The table lists maximum zone-centre phonon frequency without LO shift, minimum optical phonon frequency and volume per atom for 10 crystals of space group Amm2. All values were calculated with PET-OMat-S in UPET 0.3.1.

\begin{tabular}{lrrr}
\hline
crystal & max. phonon at Γ, no LO shift (cm⁻¹) & min. optical phonon at Γ (cm⁻¹) & volume per atom (Å³) \\
\hline
TaNbSe5 & 238 & -92 & 29.02 \\
Mg14ZnIn & 257 & 58 & 22.25 \\
Co9Rh & 260 & 131 & 11.22 \\
ZrHfAl2Ni2 & 355 & -40 & 15.81 \\
TaRe2WP4 & 437 & 78 & 14.71 \\
Zn2CdCuO4 & 545 & 34 & 14.01 \\
ZrGeO3 & 595 & -225 & 14.55 \\
CuRuBC & 835 & 139 & 9.23 \\
MnCrC2 & 905 & 200 & 7.87 \\
NiCuBC & 1135 & 135 & 8.57 \\
\hline
\end{tabular}

As a rule, the volume per atom is smaller in crystals whose maximum zone-centre phonon frequency without LO shift is higher. TaRe2WP4 and Co9Rh are an example of an exception. Although the maximum zone-centre phonon frequency without LO shift of TaRe2WP4 is higher, at 437 cm⁻¹ against 260 cm⁻¹, its volume per atom is larger, at 14.71 Å³ against 11.22 Å³. The maximum zone-centre phonon frequency without LO shift is almost equal for Mg14ZnIn (257 cm⁻¹) and Co9Rh (260 cm⁻¹). The volume per atom, however, is 22.25 Å³ for the first and 11.22 Å³ for the second. The volume per atom is largest for TaNbSe5 (29.02 Å³) and smallest for MnCrC2 (7.87 Å³). Of the crystals in the table, 3 contain carbon. Their mean volume per atom is 8.56 Å³. For the rest the mean is 17.37 Å³.

Negative entries in the phonon table denote imaginary frequencies. An imaginary frequency means the structure is not stable in this form. Not all of these crystals are known to be makeable. Some exist only on paper, and calculations of this kind do not settle the question.